Calculated maximum zone-centre phonon frequency without LO shift, minimum optical phonon frequency and mean nearest-neighbour distance in crystals that contain scandium

Calculated maximum zone-centre phonon frequency without LO shift, minimum optical phonon frequency and mean nearest-neighbour distance are given here for 10 crystals that contain scandium. The method is PBE+D3(BJ), and the program is the unnamed code.

```json
[
  {"crystal": "ScVCl8", "structure": "P2", "max. phonon at Γ, no LO shift (cm⁻¹)": 440.9, "min. optical phonon at Γ (cm⁻¹)": 39, "mean nearest-neighbour distance (Å)": 2.28},
  {"crystal": "ScCuCl4", "structure": "P2/m", "max. phonon at Γ, no LO shift (cm⁻¹)": 327.4, "min. optical phonon at Γ (cm⁻¹)": -56, "mean nearest-neighbour distance (Å)": 2.48},
  {"crystal": "Sc2PBrCl2", "structure": "P2/m", "max. phonon at Γ, no LO shift (cm⁻¹)": 429.4, "min. optical phonon at Γ (cm⁻¹)": -55, "mean nearest-neighbour distance (Å)": 2.48},
  {"crystal": "ScSbTe2Se", "structure": "R3m", "max. phonon at Γ, no LO shift (cm⁻¹)": 242.6, "min. optical phonon at Γ (cm⁻¹)": 46, "mean nearest-neighbour distance (Å)": 2.86},
  {"crystal": "ScAuF4", "structure": "Cmmm", "max. phonon at Γ, no LO shift (cm⁻¹)": 491.4, "min. optical phonon at Γ (cm⁻¹)": -123, "mean nearest-neighbour distance (Å)": 2.09},
  {"crystal": "ScCl3", "structure": "R-3", "max. phonon at Γ, no LO shift (cm⁻¹)": 349.9, "min. optical phonon at Γ (cm⁻¹)": 81, "mean nearest-neighbour distance (Å)": 2.49},
  {"crystal": "ScNbS4", "structure": "P-6m2", "max. phonon at Γ, no LO shift (cm⁻¹)": 372.9, "min. optical phonon at Γ (cm⁻¹)": -42, "mean nearest-neighbour distance (Å)": 2.50},
  {"crystal": "Sc2Br3Cl3", "structure": "R3", "max. phonon at Γ, no LO shift (cm⁻¹)": 325.2, "min. optical phonon at Γ (cm⁻¹)": 62, "mean nearest-neighbour distance (Å)": 2.55},
  {"crystal": "Sc3SbTe3Se3", "structure": "Pm", "max. phonon at Γ, no LO shift (cm⁻¹)": 267.0, "min. optical phonon at Γ (cm⁻¹)": 57, "mean nearest-neighbour distance (Å)": 2.74},
  {"crystal": "ScAgO2", "structure": "P4/mmm", "max. phonon at Γ, no LO shift (cm⁻¹)": 529.0, "min. optical phonon at Γ (cm⁻¹)": -307, "mean nearest-neighbour distance (Å)": 2.17}
]
```

At 2.86 Å, ScSbTe2Se has the largest mean nearest-neighbour distance in the table. At the other end stands ScAuF4, with 2.09 Å. In most pairs of crystals, the one with the larger mean nearest-neighbour distance has the lower maximum zone-centre phonon frequency without LO shift. Compare ScNbS4 with ScCuCl4. The mean nearest-neighbour distance of ScNbS4 is larger: 2.50 Å against 2.48 Å. The maximum zone-centre phonon frequency without LO shift of ScNbS4 is higher: 372.9 cm⁻¹ against 327.4 cm⁻¹. A negative value in this table stands for an imaginary phonon frequency. An imaginary frequency means that the structure is not stable in this form.